Band gap and lattice parameter a of crystals with the rock-salt structure that contain chlorine

Using GPAW 26.7.0 with SCAN, we computed the band gap and lattice parameter a of 6 crystals with the rock-salt structure that contain chlorine, and the table reports the results. Only the mean atomic mass is not a computed quantity here, as it is determined by the formula.

```
crystal,band gap (eV),mean atomic mass (u),a (Å)
RbCl,5.5,60.46,6.569
NaCl,6.0,29.22,5.579
LiCl,7.3,21.20,5.111
VCl,0.0,43.20,5.303
CsCl,5.5,84.18,6.955
KCl,5.9,37.27,6.238
```

As a rule, though not without exceptions, the crystals with the higher mean atomic masses show the smaller band gaps. CsCl runs against this trend. Its mean atomic mass is higher than that of VCl (84.18 u against 43.20 u), yet its band gap is larger (5.5 eV against 0.0 eV). Among these crystals, LiCl has the largest band gap, 7.3 eV, and VCl the smallest, 0.0 eV.